The table holds 7 films that contain chlorine. It lists their mean nearest-neighbour distance and work function. Quantum ESPRESSO 7.5 was used to compute these with PBE.

| crystal | crystal structure | film | mean nearest-neighbour distance (Å) | work function (eV) |
|---|---|---|---|---|
| GeSnCl(0001) | – | 7 Å, H-capped, Cl at the surface | 2.400 | 6.21 |
| Ge4Cl(0001) | – | 13 Å, H-capped, Cl at the surface | 2.363 | 5.89 |
| FeCl2(100) | rutile | 8.9 Å | 2.409 | 5.68 |
| Ca3Cu2Cl2O4(101) | I4/mmm | 11.5 Å | 2.217 | 5.12 |
| ZrBrCl(100) | P4/nmm | 11.6 Å | 2.626 | 3.81 |
| Y2ClF(11-20) | R3m | 3.7 Å | 2.420 | 3.09 |
| Y2Cl3(010) | C2/m | 5.8 Å | 2.680 | 2.97 |

The largest work function belongs to GeSnCl(0001), with 6.21 eV. The smallest belongs to Y2Cl3(010), with 2.97 eV. Crystals with a larger mean nearest-neighbour distance mostly have a smaller work function. This is a tendency, not a strict rule. An exception: GeSnCl(0001) has a mean nearest-neighbour distance of 2.400 Å, above the 2.217 Å of Ca3Cu2Cl2O4(101). Its work function, 6.21 eV, is larger than the 5.12 eV of Ca3Cu2Cl2O4(101). FeCl2(100) and Y2ClF(11-20) have nearly the same mean nearest-neighbour distance, 2.409 Å and 2.420 Å. Their work function differs clearly, 5.68 eV against 3.09 eV.